# Computed distance to the site's neighbours, substitution energy and maximum gap near the Fermi level across chlorine-doped crystals

The table lists distance to the site's neighbours, substitution energy and maximum gap near the Fermi level for 12 chlorine-doped crystals, calculated with r2SCAN in the unnamed plane-wave code.

```
crystal,crystal structure,defect,mean distance to neighbours (Å),substitution energy (eV),max. gap near the Fermi level (eV)
Sc2SeO2,I4/mmm,"Cl-doped, cell of 25 atoms",3.3361,-0.112,2.2
PbSe,rock salt,"Cl-doped, cell of 32 atoms",3.1850,-0.135,0.4
Mg3Pb4Se4S3,R3m,"Cl-doped, cell of 42 atoms",3.0241,-0.333,0.4
AlAgTe2,I-42d,"Cl-doped, cell of 32 atoms",2.9202,0.798,1.4
SrGa2Te2Se2,Cccm,"Cl-doped, cell of 28 atoms",2.8931,0.226,1.4
BaScCuSe3,Cmcm,"Cl-doped, cell of 36 atoms",2.8311,0.331,1.1
HfTiSe2S2,–,"Cl-doped, sheet, cell of 36 atoms",2.6722,-0.547,0.5
CoSbS,P2_13,"Cl-doped, cell of 48 atoms",2.4807,1.032,0.8
Al2O3,R-3c,"Cl-doped, cell of 40 atoms",2.2240,10.382,6.4
SiGeO4,Cmmm,"Cl-doped, cell of 24 atoms",2.1881,8.109,2.9
CdAg2SiS4,Pmn2_1,"Cl-doped, cell of 32 atoms",2.1265,1.288,1.4
BN,wurtzite,"Cl-doped, cell of 72 atoms",1.8522,13.665,4.4
```

Across the table, substitution energies and distances to the site's neighbours mostly move in opposite directions. Exceptions exist, among them Cl-doped Sc2SeO2 and Cl-doped HfTiSe2S2. The substitution energy of Cl-doped Sc2SeO2 is higher (-0.112 eV versus -0.547 eV), while its distance to the site's neighbours is larger (3.3361 Å versus 2.6722 Å). Crystals that contain selenium (6 in the table) average 2.9903 Å in distance to the site's neighbours, against 2.2986 Å for the others.

All defects here carry no charge, and their energies assume exchange of atoms with the pure elements.